# Formation energy and minimum direct gap of crystals that contain phosphorus

This entry collects formation energy and minimum direct gap for 8 crystals that contain phosphorus. None of the values is measured: I calculated all of them in the unnamed code with PBEsol.

```
crystal      structure  formation energy (eV/atom)  minimum direct gap (eV)
Li2BiPO6            R3                       -1.68                      1.6
Al4SbP3             Cm                       -0.42                      0.7
Al2In3P5         I-4m2                       -0.34                      1.2
Na4HgP2           R-3m                       -0.35                      1.1
GaP        zinc blende                       -0.41                      1.8
Sc4InBP6          P3m1                       -0.52                      0.4
NaZnP           P4/nmm                       -0.41                      0.9
Al2CuPSe2        I-4m2                       -0.59                      0.9
```

I find the highest formation energy for Al2In3P5 and the lowest for Li2BiPO6, at -0.34 eV/atom and -1.68 eV/atom respectively. Sorting the crystals by formation energy brings no clear order into their minimum direct gap.